Table of mean nearest-neighbour distance, formation energy and minimum optical phonon frequency for crystals that contain chlorine

We look at 13 crystals that contain chlorine. The table gives their mean nearest-neighbour distance, formation energy and minimum optical phonon frequency. The values were calculated in MACE 0.3.16 with MACE-MPA-0. Unlike the other values, the mean atomic mass follows directly from the formula.

| crystal | structure | mean atomic mass (u) | mean nearest-neighbour distance (Å) | formation energy (eV/atom) | min. optical phonon at Γ (cm⁻¹) |
|---|---|---|---|---|---|
| LiClO3 | P2_1/m | 18.1 | 1.6126 | -0.813 | 28.1 |
| Li6S2ICl | P4/mmm | 26.8 | 2.5182 | -1.325 | -150.5 |
| RbClO4 | Cmcm | 30.8 | 1.7102 | -0.825 | -31.0 |
| Cr2Cl5 | C2/c | 40.2 | 2.3762 | -1.032 | -36.0 |
| Zn2NCl | P-4m2 | 45.1 | 2.1549 | -0.215 | -102.3 |
| YClO | P4/nmm | 46.8 | 2.4747 | -3.204 | 85.2 |
| K2LiLuCl6 | R-3m | 47.3 | 2.7363 | -2.190 | -51.2 |
| In3ClO4 | P4/mmm | 55.5 | 2.3028 | -1.364 | -92.8 |
| CsCuCl2 | P4/nmm | 66.8 | 2.6643 | -1.253 | -70.0 |
| NaAuCl2 | P3m1 | 72.7 | 2.5934 | -0.920 | 14.6 |
| Cs2PdCl4 | P4/mmm | 73.4 | 2.7108 | -1.529 | 40.5 |
| InTl2AuCl6 | P-3m1 | 93.3 | 2.7236 | -0.923 | -73.1 |
| CdHgAsCl | P3m1 | 105.8 | 2.6276 | -0.295 | -27.2 |

Compare the minimum optical phonon frequency with the mean atomic mass. No clear pattern appears. YClO has the highest minimum optical phonon frequency in the table, 85.2 cm⁻¹. The lowest minimum optical phonon frequency belongs to Li6S2ICl, with -150.5 cm⁻¹. A minus sign in the frequency column marks an imaginary frequency. The table contains at least one such entry. This tells us that the structure is not stable in this form.